# Crystals that contain silicon, formation energy and mean nearest-neighbour distance from calculation

For 12 crystals that contain silicon, formation energy and mean nearest-neighbour distance were computed at the r2SCAN level using GPAW and are summarized in the table.

| crystal | structure | formation energy (eV/atom) | mean nearest-neighbour distance (Å) |
|---|---|---|---|
| ZrTi3Si3Ge | Pm | −0.7756 | 2.5236 |
| LaLuRu6Si4 | P6/mmm | −0.6424 | 2.5465 |
| HfSi2 | Cmcm | −0.5604 | 2.5582 |
| LiPtSi | half-Heusler | −0.5514 | 2.4700 |
| HfTiTa2Si8 | Pm | −0.3961 | 2.5193 |
| VMoSi3Ge | Amm2 | −0.3181 | 2.5806 |
| Ti2Mo2Si5Ge3 | Amm2 | −0.2947 | 2.6337 |
| SiGe | Pmm2 | 0.0142 | 2.3892 |
| SiGe3 | P6_3mc | 0.0222 | 2.4254 |
| Si5PbC6 | Cm | 0.0637 | 1.9082 |
| Si3Ge3SnC | R3m | 0.2946 | 2.1934 |
| Si3Ge7C2 | Cm | 0.3894 | 2.1948 |

The data show a general trend of formation energy falling with increasing mean nearest-neighbour distance. Compared with ZrTi3Si3Ge, Ti2Mo2Si5Ge3 has a larger mean nearest-neighbour distance (2.6337 Å against 2.5236 Å), while its formation energy is higher (−0.2947 eV/atom against −0.7756 eV/atom). Crystals that contain carbon (3 in total) show a mean formation energy of 0.2492 eV/atom, compared with −0.3891 eV/atom for the others.